# Exercise: comparing minimum direct gap and volume per atom across crystals that contain calcium

The values in the table are not measured but calculated: minimum direct gap and volume per atom for 15 crystals that contain calcium, obtained with r2SCAN in VASP.

```
crystal         structure  minimum direct gap (eV)  volume per atom (Å³)
Ca3WO6                R-3                      3.8                  14.0
CaSnO3               Amm2                      3.2                  13.2
CaSiF6              Fm-3m                      8.3                  15.3
CaCdBiF            P4/nmm                      0.8                  22.8
CaBr2            fluorite                      4.4                  30.3
KCa4AsO3            P-6m2                      1.9                  24.0
CaMgSi               Pnma                      0.2                  22.8
Ca4CBr4            I4/mmm                      0.5                  25.1
Ca3ZrHfO7            I4mm                      4.1                  14.0
CaSe            CsCl type                      1.2                  24.1
CaCu2O4            I4_1/a                      0.9                  11.0
Ca2TeSe               R3m                      3.1                  39.7
BaCa3Nb2Al2O12       I4mm                      1.3                  11.9
CaF2                 Pnnm                      7.5                  16.0
Ca2LiReO6           Fm-3m                      2.0                  11.3
```

The volume per atom ranges from 11.0 Å³ for CaCu2O4 up to 39.7 Å³ for Ca2TeSe. For this set, the minimum direct gap and the volume per atom appear to be unrelated.